Below are calculated density and volume per atom for 9 crystals of space group P-6m2. Method: PBEsol, program: SIESTA 5.4.2. The mean atomic mass is simply taken from each formula and isn't part of the calculated results.

| crystal | density (g/cm³) | volume per atom (Å³) | mean atomic mass (u) |
|---|---|---|---|
| KZnP | 3.167 | 23.676 | 45 |
| Zr3MoN4 | 7.804 | 11.321 | 53 |
| Lu2ScGaO6 | 7.434 | 12.523 | 56 |
| Al2GaInO6 | 5.009 | 11.088 | 33 |
| ZnCdO2 | 6.529 | 13.340 | 52 |
| KZnSb | 4.168 | 30.047 | 75 |
| KSrCO3F | 3.079 | 15.848 | 29 |
| KZnAs | 3.867 | 25.676 | 60 |
| Al6CoRh | 4.608 | 14.582 | 40 |

Crystals with a higher density mostly have a smaller volume per atom, though not in every case. Compare KZnSb and KSrCO3F: KZnSb has a density of 4.168 g/cm³ and KSrCO3F one of 3.079 g/cm³, so KZnSb has the higher density. Its volume per atom is larger, though: 30.047 Å³ for KZnSb, 15.848 Å³ for KSrCO3F. Why is KZnSb denser than KSrCO3F when its atoms take up more room? Its atoms are heavier on average, 75 u compared with 29 u. Since density is the mean atomic mass divided by the volume per atom, that is enough to explain it. 4 of the crystals contain potassium. Their volume per atom averages 23.812 Å³, while the others come to 12.571 Å³. The volume per atom runs from 11.088 Å³ for Al2GaInO6 up to 30.047 Å³ for KZnSb.